**Calculated minimum direct gaps for crystals of three elements**

The 6 crystals of three elements in this table are compared by minimum direct gaps. The calculations used M11-L and were run in VASP. The crystal structures were relaxed beforehand with r2SCAN. No calculation is involved in the mean atomic mass, which follows from the composition given by the formula.

| crystal | mean atomic mass (u) | minimum direct gap (eV) |
|---|---|---|
| Hf2CN4 (P-3m1) | 60.7 | 3.060 |
| NaZnP (P4/nmm) | 39.8 | 1.044 |
| Si2PN3 (P2_1) | 21.5 | 2.859 |
| NaMgP (P4/nmm) | 26.1 | 1.819 |
| ZrSiO4 (I4_1/amd) | 30.6 | 5.207 |
| YBiO4 (C2/c) | 60.3 | 1.173 |

In this set of crystals, mean atomic mass and minimum direct gap appear to be unrelated. The mean atomic mass hardly differs between Hf2CN4 and YBiO4, 60.7 u against 60.3 u, whereas the minimum direct gap differs clearly, 3.060 eV against 1.173 eV.